For 9 crystals of space group P-6m2 that contain oxygen, the following table gives the volume per atom, density and band gap. These values come from calculations with PBEsol, carried out in GPAW.

```
crystal    volume per atom (Å³)  density (g/cm³)  band gap (eV)
ZnCd2O3                  13.993             6.69           0.00
ZnIn2SiO6                11.562             6.02           0.00
ZnIn2GeO6                11.948             6.44           0.00
ZnIn2SnO6                12.658             6.69           0.00
KCdCClO3                 16.104             3.64           1.47
LaAlO3                   16.445             4.32           1.65
Y2GaInO6                 13.205             5.76           2.25
Y2CuAgO4                 15.560             5.51           2.32
TiGeO4                   22.931             2.23           4.06
```

The table suggests that the volume per atom runs against the density, so that a higher density generally goes along with a smaller volume per atom. Compare ZnCd2O3 with ZnIn2SiO6: ZnCd2O3 has the higher density, 6.69 g/cm³ against 6.02 g/cm³, while its volume per atom of 13.993 Å³ is larger than the 11.562 Å³ of ZnIn2SiO6. Although the atoms of ZnCd2O3 are spread over more volume than those of ZnIn2SiO6, ZnCd2O3 has the higher density. What decides the matter is the average atomic mass, which is 56.4 u for ZnCd2O3 and 41.9 u for ZnIn2SiO6. Because density is this mass divided by the volume per atom, the heavier atoms win out. Going down a group for one element while keeping the rest fixed, as in ZnIn2SiO6 11.562 Å³, ZnIn2GeO6 11.948 Å³, ZnIn2SnO6 12.658 Å³, the volume per atom increases steadily. The 4 crystals that contain indium have a mean volume per atom of 12.343 Å³, compared with 17.007 Å³ for the remaining ones.